Lattice parameter b, Poisson's ratio and estimated Vickers hardness for crystals of space group Pm that contain nitrogen

Given below: lattice parameter b, Poisson's ratio and estimated Vickers hardness of 9 crystals of space group Pm that contain nitrogen. All values were calculated with MACE-MPA-0, using MACE.

| crystal | b (Å) | Poisson's ratio | estimated Vickers hardness (GPa) |
|---|---|---|---|
| AlGaB4N6 | 2.761 | 0.27 | 23 |
| Si5SnN8 | 3.003 | 0.29 | 13 |
| SiGe3Sn2N8 | 3.195 | 0.35 | 8 |
| Al3GaP2N2 | 3.461 | 0.30 | 7 |
| AlGa2BP3N | 3.500 | 0.28 | 6 |
| Al5InP4N2 | 3.707 | 0.31 | 6 |
| AlIn2P2N | 3.824 | 0.33 | 5 |
| Ga6As4PN | 3.903 | 0.29 | 5 |
| In6As4PN | 4.235 | 0.33 | 4 |

In most cases, the crystal with the larger lattice parameter b has the lower estimated Vickers hardness. The largest lattice parameter b belongs to In6As4PN, at 4.235 Å. The smallest belongs to AlGaB4N6, at 2.761 Å.